**Calculated band gap, volume per atom and effective electron mass of crystals of space group Pm-3m**

For 13 crystals of space group Pm-3m, the band gap, volume per atom and effective electron mass were calculated with PBE in VASP and are given below.

```json
[
  {"crystal": "Cs12BiSb3", "band gap (eV)": 0.5, "volume per atom (Å³)": 51.773, "electron mass (mₑ)": 0.135},
  {"crystal": "Mg3CdS4", "band gap (eV)": 0.5, "volume per atom (Å³)": 18.719, "electron mass (mₑ)": 0.193},
  {"crystal": "Ba3PbSe4", "band gap (eV)": 1.6, "volume per atom (Å³)": 35.284, "electron mass (mₑ)": 0.201},
  {"crystal": "Ag4Br3Cl", "band gap (eV)": 0.6, "volume per atom (Å³)": 24.207, "electron mass (mₑ)": 0.212},
  {"crystal": "Sc3InN4", "band gap (eV)": 0.5, "volume per atom (Å³)": 11.944, "electron mass (mₑ)": 0.308},
  {"crystal": "K8Te3Se", "band gap (eV)": 2.0, "volume per atom (Å³)": 44.558, "electron mass (mₑ)": 0.309},
  {"crystal": "Rb8Se3S", "band gap (eV)": 1.8, "volume per atom (Å³)": 43.458, "electron mass (mₑ)": 0.323},
  {"crystal": "Al3InN4", "band gap (eV)": 1.9, "volume per atom (Å³)": 9.834, "electron mass (mₑ)": 0.346},
  {"crystal": "K8SeO3", "band gap (eV)": 1.4, "volume per atom (Å³)": 26.701, "electron mass (mₑ)": 0.368},
  {"crystal": "Ba3CaH8", "band gap (eV)": 0.6, "volume per atom (Å³)": 18.972, "electron mass (mₑ)": 0.539},
  {"crystal": "Sr3CdF8", "band gap (eV)": 4.7, "volume per atom (Å³)": 16.023, "electron mass (mₑ)": 0.590},
  {"crystal": "Ca3PF3", "band gap (eV)": 2.3, "volume per atom (Å³)": 21.293, "electron mass (mₑ)": 0.674},
  {"crystal": "Mg3PbF8", "band gap (eV)": 4.2, "volume per atom (Å³)": 12.330, "electron mass (mₑ)": 0.778}
]
```

Averaged over the 3 crystals that contain fluorine, the band gap is 3.7 eV, against 1.1 eV for the rest. Where the band gap is larger, the effective electron mass is usually larger too. K8Te3Se has a larger band gap than Ba3CaH8, 2.0 eV against 0.6 eV, but a smaller effective electron mass, 0.309 mₑ against 0.539 mₑ. This runs against the trend. Ba3PbSe4 and Sc3InN4 also depart from the trend. The band gap of Ba3PbSe4 is larger, 1.6 eV compared with 0.5 eV, but its effective electron mass of 0.201 mₑ is smaller than the 0.308 mₑ of Sc3InN4.

Band gaps from PBE typically fall below experimental values.